## Crystals that contain phosphorus: mean nearest-neighbour distance, elastic constant C11 and elastic constant C13

The table below lists mean nearest-neighbour distance, elastic constant C11 and elastic constant C13 for 9 crystals that contain phosphorus, calculated with PET-MAD-S 1.6 in UPET.

```
crystal            mean nearest-neighbour distance (Å)  C11 (GPa)  C13 (GPa)
Y2Hf3PC4 (R3m)                                   2.383      290.6      81.00
Ga2BP3 (P3m1)                                    2.158      188.5      44.82
B5SbAsP3 (R3m)                                   2.003      332.9      42.18
Al5B2As5P2 (R3m)                                 2.272      151.4      41.06
Ga2In2SbP3 (R3m)                                 2.476       99.6      35.28
Al5In2As5P2 (R3m)                                2.448      121.0      34.30
BaCd2P2 (P-3m1)                                  2.786      101.6      31.86
Cd2PCl (P3m1)                                    2.539       68.1      16.36
K3Li3AsP (R3m)                                   2.789       33.4      10.85
```

The largest mean nearest-neighbour distance in the table is that of K3Li3AsP, at 2.789 Å, and the smallest is that of B5SbAsP3, at 2.003 Å. The data indicate that a lower elastic constant C11 is usually found alongside a larger mean nearest-neighbour distance. One departure from this concerns Y2Hf3PC4 and Ga2BP3. Although the mean nearest-neighbour distance of Y2Hf3PC4 is larger, at 2.383 Å against 2.158 Å, its elastic constant C11 is higher, at 290.6 GPa against 188.5 GPa.